Calculated work function and density of states near the Fermi level of films with (10-10) faces

Every value in the table below is a calculated one: GPAW was used with PBEsol to obtain the work function and density of states near the Fermi level of 21 films with (10-10) faces.

| crystal | crystal structure | film | work function (eV) | DOS within 0.2 eV of the Fermi level (states/eV per atom) |
|---|---|---|---|---|
| CuO(10-10) | wurtzite | 8.0 Å | 5.79 | 1.08 |
| NiPd(10-10) | – | 9 Å, Ni at the surface | 4.98 | 1.77 |
| FePd(10-10) | NiAs type | 4.6 Å | 4.90 | 0.65 |
| CoNi(10-10) | R-3m | 3.5 Å | 4.80 | 1.35 |
| Cu5Pt(10-10) | P-3m1 | 9.1 Å | 4.79 | 0.39 |
| Ti2ReWSi2(10-10) | – | 8 Å, W at the surface | 4.61 | 0.89 |
| FeGe(10-10) | – | 7 Å, Ge at the surface | 4.59 | 0.85 |
| In3Ni2(10-10) | P-3m1 | 11.3 Å | 4.49 | 0.50 |
| Mn3FeTe4(10-10) | P-3m1 | 3.5 Å | 4.48 | 0.80 |
| PtSn(10-10) | – | 7 Å, Sn at the surface | 4.35 | 0.47 |
| MgCdPtSi(10-10) | – | 7 Å, Cd at the surface | 4.27 | 0.42 |
| CoPdSn2(10-10) | P-3m1 | 10.2 Å | 4.26 | 0.70 |
| CuBi(10-10) | NiAs type | 11.3 Å | 4.08 | 0.31 |
| Ti2Ga(10-10) | P6_3/mmc | 11.6 Å | 3.91 | 1.49 |
| Zr2AlN(10-10) | P6_3/mmc | 14.0 Å | 3.84 | 0.59 |
| Sc2Al(10-10) | P6_3/mmc | 8.4 Å | 3.68 | 1.00 |
| Mg(10-10) | hcp | 16.5 Å | 3.67 | 0.49 |
| NbN(10-10) | NiAs type | 7.7 Å | 3.67 | 0.47 |
| Ti2O(10-10) | CdI2 type | 7.7 Å | 3.62 | 1.39 |
| Ti3Be2Ga(10-10) | P-3m1 | 14.6 Å | 3.60 | 0.99 |
| SrMg2(10-10) | P6_3/mmc | 11.1 Å | 2.81 | 0.90 |

We looked for a connection between density of states near the Fermi level and work function in these data but found none that is clear.